This file holds elastic constant C33 and linear thermal expansion coefficient at 300 K for 8 crystals of space group P-3m1 that contain selenium. The values come from PET-OMAD-S calculations run in UPET 0.3.1. Whether a crystal can be made is not shown by these calculations. Some entries are known only in theory.

| crystal | C33 (GPa) | linear thermal expansion at 300 K (×10⁻⁶/K) |
|---|---|---|
| MgPb2SeS2 | 100.86 | 21.1 |
| SnPb2Se3 | 61.10 | 22.9 |
| SnPb2SeS2 | 70.02 | 25.9 |
| CdPb2Se3 | 73.61 | 20.5 |
| CsAu3Se2 | 7.99 | 27.3 |
| CdPb2SeS2 | 87.03 | 23.3 |
| Pb3TeSe2 | 61.73 | 24.3 |
| KAu3Se2 | 12.60 | 34.7 |

KAu3Se2 has the largest linear thermal expansion coefficient at 300 K in the table, 34.7 ×10⁻⁶/K. CdPb2Se3 has the smallest linear thermal expansion coefficient at 300 K, 20.5 ×10⁻⁶/K. Sorting by elastic constant C33 roughly reverses the order by linear thermal expansion coefficient at 300 K. Crystals with a higher elastic constant C33 mostly have a smaller linear thermal expansion coefficient at 300 K. One exception is SnPb2SeS2. It has a higher elastic constant C33 than SnPb2Se3 (70.02 GPa against 61.10 GPa), but its linear thermal expansion coefficient at 300 K is larger (25.9 ×10⁻⁶/K against 22.9 ×10⁻⁶/K).